Crystals of three elements compared by effective hole mass, effective electron mass and band gap

We calculated the effective hole mass, effective electron mass and band gap of 8 crystals of three elements with optB88-vdW, using SIESTA 5.4.2, and collected the results in the table below. For the structures, we relied on a prior relaxation with PBE. The mean atomic mass is not a calculated result. It follows directly from the formula.

| crystal | structure | hole mass (mₑ) | electron mass (mₑ) | mean atomic mass (u) | band gap (eV) |
|---|---|---|---|---|---|
| Si2SnC3 | P3m1 | 0.502 | 0.32 | 35.15 | 0.863 |
| LiGaS2 | I-42d | 0.571 | 0.34 | 35.20 | 2.822 |
| Sc4InN5 | C2/m | 0.511 | 0.42 | 36.47 | 0.779 |
| LiInS2 | R3m | 0.769 | 0.18 | 46.47 | 0.614 |
| Si2TeS3 | C2 | 1.836 | 0.52 | 46.66 | 2.196 |
| Ta3Al3N8 | R-3m | 0.663 | 0.40 | 52.56 | 1.339 |
| ScIn5N6 | Pmm2 | 0.184 | 0.09 | 58.59 | 0.310 |
| Ti3Bi4O12 | C2/m | 1.627 | 0.44 | 61.66 | 1.740 |

For the effective hole mass, the range runs from 0.184 mₑ for ScIn5N6 up to 1.836 mₑ for Si2TeS3. As a rule of thumb for this table, the larger the effective electron mass, the larger the effective hole mass, although the trend is not strict.

For Sc4InN5 against LiInS2 it works the other way: the larger effective electron mass belongs to Sc4InN5 (0.42 mₑ against 0.18 mₑ), but the effective hole mass of Sc4InN5 is smaller (0.511 mₑ against 0.769 mₑ). If we take only the 3 crystals that contain nitrogen, the mean effective hole mass is 0.453 mₑ. For the rest it is 1.061 mₑ.